### Calculated mean nearest-neighbour distance and density of crystals that contain germanium

Below are the mean nearest-neighbour distance and density of 8 crystals that contain germanium. These were computed, not measured. We used PET-OMat-S+D3(BJ) as run in UPET 0.3.1. Unlike the other columns, the mean atomic mass was not computed. It was derived from the formula.

| crystal | structure | mean atomic mass (u) | mean nearest-neighbour distance (Å) | density (g/cm³) |
|---|---|---|---|---|
| GeO2 | P4_12_12 | 35 | 1.766 | 4.0 |
| SiGe4SnN8 | R3m | 39 | 1.902 | 6.3 |
| SiGeO4 | P-42_1m | 27 | 1.797 | 5.2 |
| Zn2SiGeP4 | Pc | 44 | 2.279 | 3.8 |
| LiGeBO4 | I-4 | 22 | 1.594 | 3.6 |
| Si3GeO8 | C2 | 24 | 1.639 | 2.8 |
| LiGeBSe4 | I-4 | 58 | 2.178 | 4.4 |
| Sr2CaGa3Ge3H3 | R3 | 54 | 2.105 | 4.9 |

A larger mean nearest-neighbour distance generally went with a higher mean atomic mass. This was a tendency, not a strict rule. Compare SiGeO4 with GeO2. The mean nearest-neighbour distance of SiGeO4 was 1.797 Å, that of GeO2 was 1.766 Å. The mean atomic mass came to 27 u and 35 u. So the mean atomic mass of SiGeO4 was lower, against the tendency. The mean nearest-neighbour distance ranged from 1.594 Å for LiGeBO4 to 2.279 Å for Zn2SiGeP4.

Whether each crystal can be made was not settled by these calculations. Some are paper crystals only.